### Results on volume per atom, minimum optical phonon frequency, density and maximum zone-centre phonon frequency without LO shift for crystals that contain cobalt

Calculations with MACE-MPA-0 in MACE have now been completed for 10 crystals that contain cobalt, and the table presents the resulting volume per atom, minimum optical phonon frequency, density and maximum zone-centre phonon frequency without LO shift.

| crystal | volume per atom (Å³) | min. optical phonon at Γ (cm⁻¹) | density (g/cm³) | max. phonon at Γ, no LO shift (cm⁻¹) |
|---|---|---|---|---|
| CoCuAg (P2_1/m) | 13.95 | 70.05 | 9.1 | 231.4 |
| Sr2MnCoO5 (P4/mmm) | 13.10 | -92.44 | 5.2 | 574.4 |
| Fe3Co2Ni7 (Amm2) | 11.19 | 111.07 | 8.6 | 259.4 |
| Al4Co3Ni4 (P3m1) | 12.15 | 77.49 | 6.5 | 362.9 |
| Co4IrSi10 (I4/mmm) | 13.46 | 78.49 | 5.8 | 368.3 |
| AlCoAg2 (Heusler) | 15.21 | 120.11 | 8.2 | 238.2 |
| CoAg (Cmmm) | 14.84 | -57.08 | 9.3 | 189.1 |
| ZrTaCo4Si4 (C2/m) | 12.97 | 56.16 | 7.9 | 492.5 |
| Mn3Ga2Co6Ge (P-3m1) | 11.82 | 93.45 | 8.6 | 250.2 |
| Ti3Al4Co3Cu2 (C222) | 13.70 | -45.52 | 5.6 | 421.3 |

Among all entries, the density is highest for CoAg, with 9.3 g/cm³, and lowest for Sr2MnCoO5, with 5.2 g/cm³. In general, the higher the density, the lower the maximum zone-centre phonon frequency without LO shift, with some exceptions. One departure from the trend concerns ZrTaCo4Si4 and Co4IrSi10. With a density of 7.9 g/cm³, ZrTaCo4Si4 lies above Co4IrSi10 at 5.8 g/cm³, but its maximum zone-centre phonon frequency without LO shift, 492.5 cm⁻¹, is higher than that of Co4IrSi10, 368.3 cm⁻¹. Averaged over the 3 crystals that contain silver, the density is 8.9 g/cm³. For the remaining crystals the mean is 6.9 g/cm³.

Negative values appear in the phonon frequency table as a way of recording imaginary frequencies. A structure with such modes cannot be regarded as stable in this form. Calculations of this type do not indicate whether each of these crystals can be synthesised. Some are known only on paper.